## Computed formation energy, Debye temperature and bulk modulus of crystals that contain mercury

The data set covers 8 crystals that contain mercury. For each crystal it gives formation energy, Debye temperature and bulk modulus, calculated with SevenNet-l3i5 using SevenNet 0.13.0.

| crystal | formation energy (eV/atom) | elastic Debye temperature (K) | bulk modulus (GPa) |
|---|---|---|---|
| Hg3TeSe2 (Imm2) | −0.191 | 131.93 | 40 |
| ZnHg5Te3Se3 (Cm) | −0.231 | 132.27 | 38 |
| Zn2CdHg3S6 (P3m1) | −0.413 | 192.20 | 55 |
| Be2Hg2SeS3 (P3m1) | −0.418 | 230.24 | 60 |
| Zn3HgTe3S (Pmm2) | −0.422 | 189.41 | 46 |
| ZnHgS2 (Cm) | −0.444 | 210.18 | 56 |
| Cd4Hg2TeSe5 (P3m1) | −0.462 | 150.01 | 41 |
| Cs2HgPBr6 (P4/mmm) | −0.976 | 158.50 | 24 |

- Where the bulk modulus is higher, the Debye temperature is usually higher too.
- Hg3TeSe2 and Cs2HgPBr6 are one exception to this. The bulk modulus of Hg3TeSe2 is higher (40 GPa against 24 GPa). Its Debye temperature is lower (131.93 K against 158.50 K).
- The mean bulk modulus is 54 GPa for the 4 crystals that contain sulfur. For the remaining crystals it is 36 GPa.